On the lattice parameter c and volume per atom of crystals of space group P2_1/m

In this section we turn to 6 crystals of space group P2_1/m, whose lattice parameter c and volume per atom were calculated with revPBE using SIESTA and are set out in the table below. The calculations leave open whether all of the crystals considered can be made, and a number of them exist only on paper.

```
crystal,c (Å),volume per atom (Å³)
Cu2AgSn,5.8487,16.822
Al2Ni,6.5989,13.793
CoNiSiGe,5.9774,12.947
ZrHfNbN3,7.8512,11.790
ZrHfTaN3,7.8699,11.730
ZrHfRuN3,7.7988,11.690
```

A tendency can be seen between the two properties, in that a larger volume per atom usually comes with a smaller lattice parameter c. The tendency does not hold everywhere. Compared with CoNiSiGe, Al2Ni has the larger volume per atom (13.793 Å³ against 12.947 Å³) but a lattice parameter c that is larger, 6.5989 Å against 5.9774 Å. Grouping the crystals shows a mean volume per atom of 11.737 Å³ for the 3 that contain zirconium, set against 14.521 Å³ for all the others.